Films that contain phosphorus, calculated ionisation energy, band gap and electron affinity

The ionisation energy, band gap and electron affinity of 13 films that contain phosphorus in this table come from r2SCAN calculations in the unnamed plane-wave code. Before these calculations, each structure was relaxed with PBE.

```
crystal           crystal structure    film  ionisation energy (eV)  band gap (eV)  electron affinity (eV)
AlGaPN(11-20)                   R3m   3.5 Å                   4.972          0.909                    4.06
In5AsP4(100)                   Imm2   6.4 Å                   5.369          0.923                    4.45
Al5P3N2(11-20)                  R3m   7.2 Å                   5.660          1.903                    3.76
In5As2P3(010)                    Cm   8.6 Å                   5.338          1.343                    4.00
In2SbP(11-20)                  P3m1   8.9 Å                   5.159          1.257                    3.90
Li3PSe2S2(100)              P-42_1m   9.2 Å                   6.226          2.369                    3.86
Ga3InP4(11-20)                 P3m1   7.9 Å                   5.724          1.990                    3.73
Cu2P2O7(110)                   C2/m   5.2 Å                   7.400          0.968                    6.43
In4P3N(11-20)                   R3m   4.1 Å                   5.666          1.888                    3.78
In2AsP(11-20)                   R3m   4.3 Å                   5.488          2.000                    3.49
BaCaGa4P4(11-20)              P-3m1   7.9 Å                   3.383          0.299                    3.08
Ga5AsP4(11-20)                  R3m   7.9 Å                   5.533          1.495                    4.04
Cs4PBr(11-20)                  R-3m  15.6 Å                   1.778          0.192                    1.59
```

The band gap is largest for Li3PSe2S2(100), at 2.369 eV, and smallest for Cs4PBr(11-20), at 0.192 eV. A larger band gap is mostly found in crystals whose ionisation energy is higher. An exception: Cu2P2O7(110) has a higher ionisation energy than In2AsP(11-20) (7.400 eV against 5.488 eV), while its band gap is smaller (0.968 eV against 2.000 eV).